Project table of point defects in crystals that contain tin with distance to the site's neighbours, substitution energy and change in volume per atom

Below are calculated distance to the site's neighbours, substitution energy and change in volume per atom for 8 point defects in crystals that contain tin. The method throughout is PET-OMAD-S, and the code is UPET.

```
crystal     crystal structure                      defect  mean distance to neighbours (Å)  substitution energy (eV)  change in volume (%)
CdCu2SnSe4              I-42m  Bi-doped, cell of 32 atoms                            2.759                     0.860                 1.212
ZnCdSn2O6                  R3  Ga-doped, cell of 40 atoms                            2.030                     0.572                -1.378
SiGe2Sn                  P3m1  Ga-doped, cell of 36 atoms                            2.409                    -0.128                -1.414
SnSiO4                   Cmmm  Ga-doped, cell of 24 atoms                            1.981                     0.640                -1.899
NiCuAgSn                F-43m  Sb-doped, cell of 32 atoms                            2.652                     0.330                 0.264
Si5Ge7Sn2                 R3m  Al-doped, cell of 42 atoms                            2.474                    -0.019                 0.374
Ca3Rh4Sn13              Pm-3n  Al-doped, cell of 40 atoms                            3.271                     0.315                -0.521
Cu2ZnSnSe4              I-42m  Ge-doped, cell of 32 atoms                            2.456                     1.826                -0.044
```

Of all the entries, Ge-doped Cu2ZnSnSe4 has the highest substitution energy, at 1.826 eV, and Ga-doped SiGe2Sn has the lowest, at -0.128 eV. As far as this table goes, the substitution energy and the change in volume per atom are not related in any obvious way. If we take only the 3 crystals that contain copper, the substitution energy averages 1.005 eV. Over the remaining crystals it averages 0.276 eV.

We treat the defects as neutral, and the defect energies are given for exchange of atoms with the pure elements.